# Table of density of states near the Fermi level and Fermi velocity for crystals that contain titanium

Here are 9 crystals that contain titanium with their density of states near the Fermi level and Fermi velocity. The values were calculated with vdW-DF-cx, using SIESTA. The structures were not relaxed with the same method. That step had been done with PBE beforehand. The mean atomic mass is not a result of the calculations. It follows directly from the formula.

```
crystal   structure  mean atomic mass (u)  DOS within 0.2 eV of the Fermi level (states/eV per atom)  mean Fermi velocity (×10⁵ m/s)
TiTaB2         R-3m                 62.61                                                      0.367                           6.549
HfTiN2        P-6m2                 63.59                                                      0.276                           4.966
TiSi           Cmmm                 37.98                                                      0.561                           4.189
TiCrN2         P3m1                 31.97                                                      0.666                           3.371
Ti2AlGa        Pmmm                 48.11                                                      0.817                           3.317
ZrTiCS          R3m                 45.79                                                      0.383                           3.028
TiAlCoNi       P4mm                 48.12                                                      0.959                           2.590
TiAlCoAg       P4mm                 60.41                                                      0.894                           2.589
TiAlCoIr       P4mm                 81.50                                                      0.837                           2.331
```

The Fermi velocity is highest for TiTaB2 (6.549 ×10⁵ m/s) and lowest for TiAlCoIr (2.331 ×10⁵ m/s). The density of states near the Fermi level and the Fermi velocity mostly move in opposite directions here, with a higher density of states near the Fermi level usually meaning a lower Fermi velocity.

Compare TiCrN2 with ZrTiCS: the density of states near the Fermi level is 0.666 states/eV per atom for TiCrN2 and 0.383 states/eV per atom for ZrTiCS, so TiCrN2 has the higher density of states near the Fermi level. Even so, its Fermi velocity of 3.371 ×10⁵ m/s is higher than the 3.028 ×10⁵ m/s of ZrTiCS. The 3 crystals that contain cobalt have a mean Fermi velocity of 2.503 ×10⁵ m/s, the others one of 4.237 ×10⁵ m/s.